Computed work function and density of states near the Fermi level for films with (11-20) faces

The table below gives the work function and density of states near the Fermi level of 8 films with (11-20) faces, all calculated with HISS in the unnamed code. For the geometries, I used structures that had been relaxed with r2SCAN beforehand.

```
crystal           crystal structure   film  work function (eV)  DOS within 0.2 eV of the Fermi level (states/eV per atom)
BaPdAs(11-20)                 P-6m2  6.5 Å                 2.9                                                       0.33
Sc3S2(11-20)                   R-3m  3.6 Å                 3.1                                                       0.87
YNbN2(11-20)               P6_3/mmc  4.7 Å                 3.2                                                       0.26
Zr2S(11-20)               CdI2 type  3.5 Å                 3.6                                                       0.98
Hf4BiAsP2(11-20)              P-6m2  5.6 Å                 4.1                                                       0.20
NbWSi2C4(11-20)                P3m1  7.8 Å                 4.2                                                       0.17
ScInCu(11-20)              P6_3/mmc  9.0 Å                 4.4                                                       0.55
VSi2(11-20)                  P6_222  7.5 Å                 4.5                                                       0.34
```

There is no obvious link between the density of states near the Fermi level and the work function here. Zr2S(11-20) has the highest density of states near the Fermi level in the table, at 0.98 states/eV per atom, and NbWSi2C4(11-20) the lowest, at 0.17 states/eV per atom.